**Effective electron mass, mean nearest-neighbour distance, band gap and effective hole mass across crystals of four elements**

The numbers below are calculated, not measured. They give effective electron mass, mean nearest-neighbour distance, band gap and effective hole mass for 7 crystals of four elements, from PBE+D3(BJ) runs in VASP.

| crystal | electron mass (mₑ) | mean nearest-neighbour distance (Å) | band gap (eV) | hole mass (mₑ) |
|---|---|---|---|---|
| ZrHfSi2O8 (Amm2) | 0.391 | 1.8647 | 2.742 | 1.41 |
| Ga2CdSiO6 (P-3m1) | 0.241 | 1.8947 | 0.393 | 1.25 |
| Hf2TiSnS8 (Cm) | 0.516 | 2.4897 | 0.327 | 0.65 |
| Hf2Sn2SeS7 (P3m1) | 0.448 | 2.5710 | 0.485 | 0.54 |
| Al2Ga5InSe8 (P3m1) | 0.133 | 2.4902 | 0.885 | 0.28 |
| Zn4TeSe2S (P3m1) | 0.115 | 2.4316 | 0.403 | 0.27 |
| Bi4TeSe2S3 (Cm) | 0.182 | 2.8520 | 0.462 | 0.26 |

There is no clear trend between band gap and effective electron mass in these crystals. Hf2TiSnS8 has the smallest band gap here, 0.327 eV. At the other end is ZrHfSi2O8, with 2.742 eV. The band gaps here are from PBE+D3(BJ), which usually puts them below measured values. Keep in mind that some of these crystals exist only on paper. The calculations do not tell us whether all of them can be made.